## Crystals that contain gallium: formation energy and volume per atom

For 11 crystals that contain gallium, the table gives the formation energy and volume per atom as calculated in VASP at the rSCAN level.

```
crystal      structure  formation energy (eV/atom)  volume per atom (Å³)
GaInN2           P-4m2                       −0.35                 13.35
GaPt2            P-62m                       −0.50                 14.92
GaBP2            P-4m2                       −0.27                 15.60
GaAg2            P-62m                       −0.02                 16.70
LiGaSeS     I2_12_12_1                       −1.13                 21.54
Ga2TeS          P4/mmm                       −0.24                 21.86
LiGaSe2          I-42d                       −1.06                 23.30
AlGaAu2Se4         I-4                       −0.48                 24.36
AlGaInAs3         P3m1                       −0.47                 24.64
AlGaSbAs          P3m1                       −0.32                 26.14
GaHgSbTe           R3m                       −0.21                 32.04
```

No clear trend links the volume per atom to the formation energy across these crystals.